This table lists 10 crystals of two elements. For each one it gives the mean nearest-neighbour distance and formation energy. All values were calculated with r2SCAN+SOC in the unnamed plane-wave code.

```
crystal   structure  mean nearest-neighbour distance (Å)  formation energy (eV/atom)
ThRh3    Cu3Au type                               2.9005                     -0.7453
Ta2P3         P-6m2                               2.3664                     -0.7182
Ta2Al      P4_2/mnm                               2.6545                     -0.3041
V5Si           Cmmm                               2.5363                     -0.2835
Al5Ru          Pmmm                               2.6103                     -0.2700
Ta8W         I4/mmm                               2.8188                     -0.0168
Pt3Re        I4/mmm                               2.7424                     -0.0105
Ta3In        P4/mmm                               2.8681                     -0.0024
Cu3As    Cu3Au type                               2.6208                      0.0415
Ti2V           Cmcm                               2.6346                      0.1116
```

The formation energy runs from -0.7453 eV/atom for ThRh3 up to 0.1116 eV/atom for Ti2V. Sort by the mean nearest-neighbour distance and look at the formation energy. It jumps around. No clear relation. The mean nearest-neighbour distance of Ta2Al is 2.6545 Å. For Ti2V it's 2.6346 Å. Almost the same. But the formation energy is -0.3041 eV/atom for one and 0.1116 eV/atom for the other.